For 11 crystals of space group I2_12_12_1, the lattice parameter a, density and lattice parameter b were computed with PBE in VASP. The table shows them.

| crystal | a (Å) | density (g/cm³) | b (Å) |
|---|---|---|---|
| InAuSeS | 5.96 | 6.60 | 5.984 |
| ZnSnSeC | 5.24 | 5.71 | 5.334 |
| InAgTeSe | 6.35 | 5.58 | 6.427 |
| CdSnAsP | 6.06 | 5.04 | 6.125 |
| GaBSbP | 5.30 | 5.01 | 5.339 |
| InBAsP | 5.20 | 4.95 | 5.226 |
| GaCuAsBr | 5.83 | 4.83 | 5.951 |
| LiInTeSe | 6.19 | 4.49 | 6.378 |
| SiSn | 6.03 | 4.42 | 6.046 |
| GaCuAsF | 5.26 | 4.39 | 6.719 |
| LiGaAsCl | 5.95 | 3.29 | 5.995 |

Crystals with a larger lattice parameter b mostly have a larger lattice parameter a as well, though not without exceptions. GaCuAsF and InAuSeS go against this. The lattice parameter b of GaCuAsF is larger (6.719 Å against 5.984 Å), but its lattice parameter a is smaller (5.26 Å against 5.96 Å).